Using UPET with PET-OMAD-S, the minimum optical phonon frequency and maximum zone-centre phonon frequency without LO shift of 15 crystals that contain selenium were calculated, and they are listed in the following table. The column for mean atomic mass follows from the formula of each crystal and does not depend on the calculations.

| crystal | min. optical phonon at Γ (cm⁻¹) | max. phonon at Γ, no LO shift (cm⁻¹) | mean atomic mass (u) |
|---|---|---|---|
| MgHg4Te4Se (R3m) | 12.5 | 251.49 | 141.60 |
| Pb4TeSeS2 (R3m) | 34.0 | 206.43 | 137.44 |
| YTlSe2 (R-3m) | 43.5 | 197.53 | 112.81 |
| Cd2Hg6SeS7 (Cm) | 15.1 | 285.06 | 108.23 |
| MgCd7Te5Se3 (Cm) | 26.1 | 241.25 | 105.38 |
| Cd6Te3Se2S (Pm) | 24.5 | 257.95 | 103.94 |
| Sn6Te2Se3S (Pm) | 16.4 | 169.59 | 103.04 |
| InSbSe2 (I4/mcm) | -37.5 | 158.46 | 98.63 |
| CdSnSe2 (R-3m) | 72.0 | 148.04 | 97.27 |
| TaCuSe3 (Amm2) | 53.8 | 242.65 | 96.28 |
| InAgSe2 (I4/mcm) | -61.7 | 238.61 | 95.16 |
| ZnSnSe2 (P4/mmm) | -53.3 | 149.09 | 85.51 |
| Cu2TeSe (P-6m2) | 94.1 | 185.92 | 83.42 |
| Y2Se3 (R-3c) | 54.6 | 198.73 | 82.95 |
| MgZnCdSe3 (P3m1) | 37.3 | 294.08 | 73.17 |

For these crystals, knowing the maximum zone-centre phonon frequency without LO shift says little about the mean atomic mass. On average, the maximum zone-centre phonon frequency without LO shift is 155.57 cm⁻¹ for the 3 crystals that contain tin and 229.85 cm⁻¹ for the rest.

The table reports imaginary phonon frequencies with a minus sign. A structure with such a frequency is not stable in this form.